The table lists the surface energy, density of states near the Fermi level, work function and mean nearest-neighbour distance of 10 films with (101) faces, which we calculate with PBEsol in VASP 6.6.1.

```
crystal	crystal structure	film	surface energy (J/m²)	DOS within 0.2 eV of the Fermi level (states/eV per atom)	work function (eV)	mean nearest-neighbour distance (Å)
WSi2(101)	I4/mmm	8.9 Å	2.4	0.44	5.073	2.5483
CuIr2(101)	I4/mcm	3.5 Å	1.7	1.05	4.819	2.4823
CoMo2(101)	I4/mcm	9.2 Å	3.3	1.24	4.612	2.4236
SrCu2As2(101)	I4/mmm	3.9 Å	0.8	0.34	4.606	2.4903
AlCu(101)	P4/mmm	10.7 Å	0.8	0.24	4.506	2.5587
RuSn2(101)	I4/mcm	8.5 Å	1.1	0.68	4.498	2.6860
TiAl(101)	P4/mmm	4.6 Å	1.9	1.59	4.414	2.7164
BaNi2As2(101)	I4/mmm	3.8 Å	0.8	0.43	4.372	2.4285
KFe2As2(101)	I4/mmm	3.6 Å	1.0	0.63	4.362	2.5089
Zr2Fe(101)	I4/mcm	4.2 Å	1.9	1.25	3.672	2.4270
```

In most cases, the crystal with the higher surface energy also has the higher density of states near the Fermi level. Compared with CuIr2(101), WSi2(101) has a higher surface energy (2.4 J/m² against 1.7 J/m²) but a lower density of states near the Fermi level (0.44 states/eV per atom against 1.05 states/eV per atom), contrary to the trend.